**A comparison of lattice parameter c and lattice parameter b among crystals of space group Pmn2_1 that contain iridium**

Using PBEsol calculations run in GPAW, the lattice parameter c and lattice parameter b were determined for 10 crystals of space group Pmn2_1 that contain iridium. The results are shown below.

| crystal | c (Å) | b (Å) |
|---|---|---|
| NiIrSiGe | 5.937 | 5.2981 |
| NiIrGe2 | 6.038 | 5.3313 |
| TiIrGe2 | 6.095 | 5.5903 |
| PtIrSiGe | 6.109 | 5.4884 |
| PdIrSiGe | 6.118 | 5.4926 |
| PtIrGe2 | 6.187 | 5.5278 |
| CoIrSiGe | 6.236 | 5.4825 |
| Ir2SiGe | 6.239 | 5.5619 |
| Ga6CoIr | 6.326 | 6.3400 |
| IrRuSiGe | 6.451 | 5.8157 |

At 6.3400 Å, the lattice parameter b of Ga6CoIr is largest among these crystals, and at 5.2981 Å, that of NiIrSiGe is smallest. The lattice parameter c and the lattice parameter b broadly rise together. Where the lattice parameter c is larger, the lattice parameter b is usually larger too. The trend does not hold for every pair. For CoIrSiGe the lattice parameter c is 6.236 Å, larger than the 6.095 Å of TiIrGe2, but the lattice parameter b of CoIrSiGe is 5.4825 Å, which is smaller than the 5.5903 Å found for TiIrGe2. For NiIrSiGe 5.2981 Å, PdIrSiGe 5.4926 Å, PtIrSiGe 5.4884 Å, the steps down the group of the varying element do not shift the lattice parameter b in a single direction.